### Table of mean nearest-neighbour distance, effective electron mass, minimum direct gap and formation energy for crystals of three elements

The table lists 10 crystals of three elements together with their mean nearest-neighbour distance, effective electron mass, minimum direct gap and formation energy, calculated with r2SCAN in VASP.

| crystal | structure | mean nearest-neighbour distance (Å) | electron mass (mₑ) | minimum direct gap (eV) | formation energy (eV/atom) |
|---|---|---|---|---|---|
| Al4SbAs3 | P3m1 | 2.4865 | 0.17 | 1.030 | -0.497 |
| ZnCd3Te4 | Pm | 2.7465 | 0.10 | 1.223 | -0.551 |
| K4ZnAs2 | R-3m | 2.9099 | 0.26 | 1.185 | -0.590 |
| Ga3AlN4 | P3m1 | 1.9247 | 0.22 | 2.766 | -0.927 |
| ZrRhAs | half-Heusler | 2.6305 | 0.37 | 1.657 | -1.163 |
| WTeO6 | P2_1 | 1.8511 | 0.54 | 2.177 | -1.589 |
| NaBO2 | I-42d | 1.6866 | 0.55 | 7.326 | -2.403 |
| HfGeO4 | Amm2 | 1.7844 | 0.66 | 5.055 | -2.655 |
| SrSiO3 | cubic perovskite | 1.9829 | 0.33 | 4.399 | -3.025 |
| ZrHf3O8 | Pm-3m | 2.1835 | 0.91 | 3.966 | -3.820 |

With respect to the formation energy, the extremes are Al4SbAs3 at -0.497 eV/atom and ZrHf3O8 at -3.820 eV/atom. Crystals with a higher formation energy tend to have a smaller effective electron mass.

Of WTeO6 and SrSiO3, it is WTeO6 that has the higher formation energy (-1.589 eV/atom, against -3.025 eV/atom for SrSiO3). Its effective electron mass, however, is larger: 0.54 mₑ against 0.33 mₑ. Averaged over the 5 crystals that contain oxygen, the formation energy is -2.698 eV/atom, compared with -0.746 eV/atom for the others.